Listed here are 16 crystals of space group R3m together with their minimum direct gap and formation energy, which were computed with r2SCAN using VASP. The mean atomic mass needs no calculation of the crystal and is obtained from the formula alone.

```
crystal      mean atomic mass (u)  minimum direct gap (eV)  formation energy (eV/atom)
K4BeAsP                        39                      1.5                      −0.540
Zn5Te4S                        87                      1.0                      −0.602
Zn2Cd2HgS5                     72                      1.0                      −0.713
ScGe3H3O6                      28                      2.6                      −1.460
ScCdPS                         55                      2.5                      −1.026
MgZn4Te5                       92                      1.8                      −0.654
AlGaIn3N5                      51                      0.6                      −0.437
MgZn2Cd2Te5                   102                      1.3                      −0.641
ScInO3                         42                      2.8                      −2.782
YInS2                          67                      2.2                      −1.622
In5B2N7                        50                      0.4                       0.084
Zr4NiPt3Ge4                   108                      1.4                      −1.051
Zn3Hg2SeS4                     80                      0.7                      −0.607
LiAlSe2                        48                      1.3                      −1.143
YAlGa2N4                       39                      1.8                      −0.812
ZnCd4Te4Se                    110                      0.9                      −0.583
```

Among the entries, ScInO3 has the largest minimum direct gap at 2.8 eV, while In5B2N7 has the smallest, at 0.4 eV. In general, a larger minimum direct gap goes along with a lower formation energy in this set. The tendency does not hold for every pair. K4BeAsP has the larger minimum direct gap (1.5 eV against 1.0 eV for Zn2Cd2HgS5), yet its formation energy of −0.540 eV/atom is higher than that of Zn2Cd2HgS5, at −0.713 eV/atom. Another case of this kind is found in MgZn4Te5 and LiAlSe2. At 1.8 eV, the minimum direct gap of MgZn4Te5 is larger than the 1.3 eV of LiAlSe2, but the formation energy of MgZn4Te5, −0.654 eV/atom, is higher than the −1.143 eV/atom of LiAlSe2. For the 3 crystals that contain scandium, the mean minimum direct gap comes to 2.6 eV, and for the others to 1.2 eV.